## Screening results: maximum zone-centre phonon frequency without LO shift, minimum optical phonon frequency and formation energy for crystals that contain arsenic

Using the unnamed code with PBEsol, we computed the maximum zone-centre phonon frequency without LO shift, minimum optical phonon frequency and formation energy for a set of 15 crystals that contain arsenic, listed in the table that follows.

| crystal | structure | max. phonon at Γ, no LO shift (cm⁻¹) | min. optical phonon at Γ (cm⁻¹) | formation energy (eV/atom) |
|---|---|---|---|---|
| In3AsN2 | I-4m2 | 476.30 | 57.8 | 0.099 |
| In2BAsP2 | Cm | 674.20 | 46.5 | -0.022 |
| In3Sb2As | I-4m2 | 193.75 | 36.2 | -0.096 |
| GaIn5As6 | P3m1 | 243.25 | 27.9 | -0.188 |
| In3AsP2 | I-4m2 | 315.22 | 53.0 | -0.199 |
| Ga2In5As7 | R3m | 250.73 | 25.5 | -0.205 |
| GaIn6As7 | R3 | 237.56 | 54.8 | -0.208 |
| GaIn2AsP2 | Cm | 348.52 | 57.8 | -0.246 |
| PtAs | NiAs type | 193.14 | 45.8 | -0.255 |
| AlIn2AsP2 | Cm | 413.46 | 59.5 | -0.306 |
| Ga6SbAsP4 | C222 | 356.80 | 69.6 | -0.310 |
| Ga4AsP3 | R3m | 373.82 | 56.0 | -0.380 |
| Al6SbAsP4 | C222 | 423.28 | 86.3 | -0.445 |
| TiVAs | P4/nmm | 319.64 | 104.5 | -0.466 |
| Al4AsP3 | R3m | 454.26 | 67.4 | -0.538 |

Sorting the table by formation energy shows that the minimum optical phonon frequency mostly goes the other way, so a higher formation energy tends to go with a lower minimum optical phonon frequency. An exception to this trend shows up with In3AsN2 and PtAs. Although In3AsN2 has the higher formation energy of the two (0.099 eV/atom against -0.255 eV/atom), its minimum optical phonon frequency is higher, at 57.8 cm⁻¹ against 45.8 cm⁻¹.

In2BAsP2 does not follow the tendency either. Its formation energy of -0.022 eV/atom is higher than the -0.205 eV/atom of Ga2In5As7, while its minimum optical phonon frequency of 46.5 cm⁻¹ is higher than that of Ga2In5As7, which is 25.5 cm⁻¹. The 9 crystals that contain indium have a mean formation energy of -0.152 eV/atom, compared with -0.399 eV/atom for the rest. At the top of the range, the formation energy of In3AsN2 is highest, at 0.099 eV/atom. At the bottom sits Al4AsP3, with -0.538 eV/atom.